Calculated mean nearest-neighbour distance and energy above the bulk for single layers that contain oxygen

The numbers below are calculated, not measured. They give mean nearest-neighbour distance and energy above the bulk for 13 single layers that contain oxygen, from MACE-MPA-0+D3(BJ) runs in MACE.

```
crystal      mean nearest-neighbour distance (Å)  energy above the bulk (J/m²)
MgPbO2                                    2.1072                          0.51
Au2SO4                                    1.6628                          0.23
CeZrS2O2                                  2.3705                          0.29
ZnSn3O4                                   2.1018                          0.46
PtO2                                      2.0605                          0.67
CdBiClO2                                  2.2400                          0.90
PbO                                       2.2669                          0.44
K2Pb3C3O9F2                               1.7065                          0.40
V2O5                                      1.7239                          0.37
LaBiS2O                                   2.5041                          0.80
TaVO5                                     1.8069                          0.36
BiBrO                                     2.6334                          0.37
Bi2BrClO2                                 2.6033                          0.35
```

There is no clear trend between mean nearest-neighbour distance and energy above the bulk in these crystals.